For 6 films with (111) faces, the surface energy and density of states near the Fermi level were calculated with PBE using GPAW, and the results are given below.

| crystal | crystal structure | film | surface energy (J/m²) | DOS within 0.2 eV of the Fermi level (states/eV per atom) |
|---|---|---|---|---|
| Ru(111) | fcc | 11.0 Å | 2.32 | 1.3 |
| Ni(111) | fcc | 22.3 Å | 1.94 | 1.7 |
| Ni3Si(111) | Cu3Au type | 4.0 Å | 1.83 | 1.2 |
| Zr3Al(111) | Cu3Au type | 10.1 Å | 1.71 | 1.5 |
| Pd(111) | fcc | 11.2 Å | 1.40 | 2.3 |
| Mo(111) | bcc | 7.3 Å | 3.12 | 1.0 |

The density of states near the Fermi level ranges from 1.0 states/eV per atom for Mo(111) to 2.3 states/eV per atom for Pd(111). Where the surface energy is higher, the density of states near the Fermi level is usually lower. Compare Ru(111) and Ni3Si(111): the surface energy is 2.32 J/m² for Ru(111) and 1.83 J/m² for Ni3Si(111), yet the density of states near the Fermi level of Ru(111), 1.3 states/eV per atom, is higher than that of Ni3Si(111), 1.2 states/eV per atom.